## On the maximum shift of a host atom and density of states near the Fermi level of point defects in crystals that contain selenium

In this table you will find 9 point defects in crystals that contain selenium. I computed their maximum shift of a host atom and density of states near the Fermi level with rVV10, running the unnamed code.

| crystal | crystal structure | defect | max. shift of a host atom (Å) | DOS within 0.4 eV of the Fermi level (states/eV per atom) |
|---|---|---|---|---|
| TiMoSe2S2 | P3m1 | Mo-on-Ti antisite, cell of 24 atoms | 0.03 | 0.4 |
| PdSe2 | Pa-3 | Pd vacancy, cell of 23 atoms | 0.07 | 0.6 |
| NbW3Se8 | Pmm2 | Nb-on-W antisite (site 1 of 3), cell of 24 atoms | 0.08 | 0.4 |
| NbWSe4 | P-6m2 | W-on-Se antisite (next to 3 Nb), cell of 24 atoms | 0.14 | 0.2 |
| Pt5Te2Se8 | P3m1 | Se vacancy (site 8 of 8), cell of 44 atoms | 0.14 | 0.4 |
| WMo3Te6Se2 | – | W-on-Te antisite (site 3 of 6), sheet, cell of 24 atoms | 0.45 | 0.4 |
| PdPt5Se12 | C2/m | Pt vacancy (site 2 of 3), cell of 35 atoms | 0.58 | 0.3 |
| HfWSe2S2 | P3m1 | Se vacancy (next to 3 Hf), cell of 23 atoms | 0.61 | 0.2 |
| AuSe | C2/m | Au vacancy (2-fold site), cell of 23 atoms | 0.95 | 0.2 |

As a rough rule, the larger the maximum shift of a host atom, the lower the density of states near the Fermi level, with some exceptions. Compare the Pt vacancy in PdPt5Se12 and the W-on-Se antisite in NbWSe4. The maximum shift of a host atom is 0.58 Å for the Pt vacancy in PdPt5Se12 and 0.14 Å for the W-on-Se antisite in NbWSe4, the density of states near the Fermi level 0.3 states/eV per atom and 0.2 states/eV per atom. Here the crystal with the larger maximum shift of a host atom has the higher density of states near the Fermi level, contrary to the trend.